### Results for point defects in crystals that contain aluminium: outward shift of the neighbours and maximum shift of a host atom

This table contains 13 point defects in crystals that contain aluminium. Their outward shift of the neighbours and maximum shift of a host atom were not taken from experiment but calculated with GFN1-xTB in tblite 0.8.0.

| crystal | crystal structure | defect | mean outward shift of neighbours (Å) | max. shift of a host atom (Å) |
|---|---|---|---|---|
| Al2AsP | R3m | P-on-Al antisite (next to 3 As and 1 P), cell of 28 atoms | 0.148 | 0.521 |
| Ga3AlAs4 | Amm2 | As-on-Ga antisite (site 1 of 2), cell of 32 atoms | 0.108 | 0.430 |
| AlGa2As3 | P3m1 | As-on-Ga antisite (site 2 of 2), +3% biaxial strain in the (0001) plane, cell of 24 atoms | 0.055 | 0.321 |
| Al3Ga2As2P3 | R3m | Al-on-Ga antisite (next to 3 As and 1 P), cell of 30 atoms | -0.063 | 0.065 |
| GaAlAs2 | P-4m2 | Al-on-Ga antisite, cell of 32 atoms | -0.067 | 0.067 |
| Al5GaP6 | C222 | P vacancy (next to 3 Al and 1 Ga), cell of 23 atoms | -0.102 | 0.601 |
| AlGa4In3P8 | Pm | In vacancy (site 1 of 3), cell of 31 atoms | -0.131 | 0.211 |
| AlGa3O6 | Cm | O vacancy (site 5 of 6), cell of 29 atoms | -0.153 | 0.826 |
| AlGa6As7 | R3m | Ga vacancy (site 2 of 6), cell of 41 atoms | -0.160 | 0.254 |
| Al2InP3 | Imm2 | Al-on-In antisite, cell of 30 atoms | -0.219 | 0.224 |
| GaAl3As4 | Cm | Ga vacancy, cell of 31 atoms | -0.251 | 0.263 |
| AlGa5As4P2 | R3 | P vacancy (next to 4 Ga), cell of 23 atoms | -0.370 | 0.682 |
| AlGa4As5 | I-4 | As vacancy (next to 4 Ga), cell of 29 atoms | -0.496 | 0.535 |

The outward shift of the neighbours ranges from -0.496 Å for the As vacancy in AlGa4As5 to 0.148 Å for the P-on-Al antisite in Al2AsP. No clear relation between the outward shift of the neighbours and the maximum shift of a host atom is seen in this table.